Manganese-doped crystals that contain selenium and their distance to the site's neighbours and change in volume per atom

The table lists 14 manganese-doped crystals that contain selenium together with their distance to the site's neighbours and change in volume per atom, as calculated with PBEsol in VASP.

```
crystal,crystal structure,defect,mean distance to neighbours (Å),change in volume (%)
ZnCu2GeSe4,I-42m,"Mn-doped, cell of 32 atoms",2.45,1.6
InCuSe2,I-42d,"Mn-doped, cell of 32 atoms",2.46,1.3
Cu2ZnSnSe4,I-4,"Mn-doped, +2.4% biaxial strain in the (001) plane, cell of 32 atoms",2.48,1.1
Cu3AsSe4,I-42m,"Mn-doped, cell of 32 atoms",2.37,1.0
Na4Ag4Te2SeS,I4mm,"Mn-doped, cell of 24 atoms",2.94,0.7
FeSe2,Pnnm,"Mn-doped, cell of 24 atoms",2.36,0.6
Cs2TiCu2Se4,P4_2/mcm,"Mn-doped, cell of 36 atoms",2.48,0.5
Zn2HgTe2Se,P3m1,"Mn-doped, cell of 24 atoms",2.61,0.3
CdSe,zinc blende,"Mn-doped, cell of 32 atoms",2.50,-1.1
Cd5SeS4,Cm,"Mn-doped, cell of 30 atoms",2.43,-1.2
Cd2HgTe2Se,P3m1,"Mn-doped, cell of 24 atoms",2.62,-1.3
Rh3Pb2Se2,R-3m,"Mn-doped, cell of 28 atoms",2.89,-1.4
Cd2HgSeS2,P3m1,"Mn-doped, cell of 24 atoms",2.43,-1.6
MgScSe2I,I-4m2,"Mn-doped, cell of 25 atoms",2.40,-2.1
```

Knowing the distance to the site's neighbours of a crystal in this table tells us little about its change in volume per atom. Mn-doped ZnCu2GeSe4 comes out on top for change in volume per atom with 1.6 %, while Mn-doped MgScSe2I sits at the bottom with -2.1 %.